**Calculated band gap and mean nearest-neighbour distance of crystals that contain caesium**

This table holds the band gap and mean nearest-neighbour distance of 20 crystals that contain caesium. All values were computed in Quantum ESPRESSO at the PBEsol level.

```
crystal        structure  band gap (eV)  mean nearest-neighbour distance (Å)
CsAsF6              R-3m            5.1                               1.9591
Cs3NaF4            Pm-3m            4.4                               2.8904
Cs3YBr6            Fm-3m            4.1                               3.1218
CsKZnS2O6            R3m            4.0                               1.8559
Cs4HfSnCl12         R-3m            2.9                               2.7172
Cs4HfTiCl12         R-3m            2.4                               2.6634
Cs2Ca2SbAs          P4mm            1.6                               3.2655
Cs2TiAg2S4      P4_2/mcm            1.4                               2.6147
CsSe3Cl              R3m            1.1                               2.6624
Cs5RbAu2Ge8           Pm            0.9                               2.9294
CsCuICl           P4/mmm            0.3                               2.9249
CsW3O9            P6/mmm            0.0                               2.0243
CsKAg2F6            I422            0.0                               2.3198
Cs2WCl6            Fm-3m            0.0                               2.6352
CsLi2CuS2          P-6m2            0.0                               2.8389
CsBi2        cubic Laves            0.0                               3.6029
CsGaRu2O6         P4/mmm            0.0                               1.9603
Cs2AuAsI6          Fm-3m            0.0                               3.1033
CsAgGe2Cl6        P4/mmm            0.0                               2.7394
CsHgSb          P6_3/mmc            0.0                               3.2047
```

In this table the band gap and the mean nearest-neighbour distance show no clear relation.

Not all of these crystals are necessarily possible to make. The calculations do not settle that, and some exist only on paper.